# Crystals of space group Imma and their calculated band gaps

We calculated the band gaps of 10 crystals of space group Imma using WC as implemented in FLEUR, and the results are collected in the following table. Prior to these calculations, all structures were relaxed with PBE. The mean atomic mass given in the table follows from the composition alone and does not depend on the calculations.

```
crystal   band gap (eV)  mean atomic mass (u)
SnSeS               0.3                    77
AlInCdO4            1.3                    45
SrHfO3              3.9                    63
NbW                 0.0                   138
CrAlCdS4            1.0                    46
SrZrO3              3.5                    45
Zr2CN               0.0                    52
TiW                 0.0                   116
Sn                  0.0                   119
WMo                 0.0                   140
```

The 3 crystals that contain oxygen have a mean band gap of 2.9 eV, while the remaining ones average 0.2 eV. A smaller band gap is mostly found in crystals whose mean atomic mass is higher. This trend does not hold for every pair, however. Of SnSeS and Zr2CN, SnSeS has the higher mean atomic mass (77 u against 52 u), yet its band gap (0.3 eV) is larger than that of Zr2CN (0.0 eV). An additional exception appears for SrHfO3 and AlInCdO4, where the higher mean atomic mass belongs to SrHfO3 (63 u, as opposed to 45 u) even though the band gap of SrHfO3 is larger (3.9 eV compared with 1.3 eV).